## Calculated minimum direct gaps of crystals of space group P3m1 that contain sulfur

Calculations with r2SCAN, performed in VASP, provide the minimum direct gaps of the 14 crystals of space group P3m1 that contain sulfur gathered in the following table. All calculations start from crystal structures that were first relaxed with PBEsol. Note that the mean atomic mass is determined by the composition, not by the calculations.

```
crystal,mean atomic mass (u),minimum direct gap (eV)
Mg3Zn5SeS7,44,2.348
Mg3Cd3SeS5,54,2.226
MgZnCd2S4,55,2.210
CdZnS2,60,1.942
Zn4TeS3,61,0.771
MgCd2SeS2,65,2.014
Zn3HgS4,66,1.351
ZnCd2SeS2,72,1.665
MgCdTeS,74,1.142
Mg2Hg2SeS3,78,0.513
Cd6TeSeS4,84,0.180
Cd2PbSeS2,96,1.730
ZnCd2Te2S,96,0.739
Cd2Hg2SeS3,100,0.188
```

In most cases, a crystal with a larger minimum direct gap than another has a lower mean atomic mass. An example of an exception is provided by Cd2PbSeS2 and Zn4TeS3. The minimum direct gap is larger for Cd2PbSeS2 (1.730 eV) than for Zn4TeS3 (0.771 eV), but the mean atomic mass is higher for Cd2PbSeS2, at 96 u against 61 u. If we separate the 4 crystals that contain tellurium from the rest, their mean minimum direct gap is 0.708 eV, against 1.619 eV for the others. The minimum direct gap ranges from 0.180 eV for Cd6TeSeS4 to 2.348 eV for Mg3Zn5SeS7.